## Crystals that contain antimony: longitudinal speed of sound, elastic constant C12 and density

For 15 crystals that contain antimony, the table gives the longitudinal speed of sound, elastic constant C12 and density as calculated with PET-OMat-S in UPET. These results say nothing about whether every crystal listed can actually be made. Some are known only on paper.

```
crystal         structure  longitudinal speed of sound (km/s)  C12 (GPa)  density (g/cm³)
AlGa2SbP2           I-4m2                                5.28         25             4.10
Al4GaSb2As3           R3m                                4.92         34             4.11
Al3BiSbAs            P3m1                                4.31         30             4.65
Ga5Sb4P               R3m                                4.13         29             5.11
Al2In4Sb3As3         P3m1                                3.96         30             4.94
Ga4In4BiSb3As4        R3m                                3.75         29             5.54
CuPd2Sb              P3m1                                3.70         85             9.49
NiAuSnSb             P3m1                                3.66         68            10.07
LaAgSb2            P4/nmm                                3.66         45             7.59
Ga2InSb3            I-4m2                                3.62         16             5.33
ThSb2              P4/nmm                                3.54         66             8.81
Na3Sb            P6_3/mmc                                3.51         14             2.65
Mg3Cu3Sb4           P-43m                                3.48         45             5.04
GaIn2Sb2N            P3m1                                3.46         35             5.72
Cu3SbTe4            I-42m                                3.40         43             5.98
```

On the whole, the elastic constant C12 is higher where the density is higher. Against this tendency, Ga2InSb3 has a higher density than Al4GaSb2As3 (5.33 g/cm³ against 4.11 g/cm³) and still a lower elastic constant C12 (16 GPa against 34 GPa). For the density, the extremes are NiAuSnSb at 10.07 g/cm³ and Na3Sb at 2.65 g/cm³.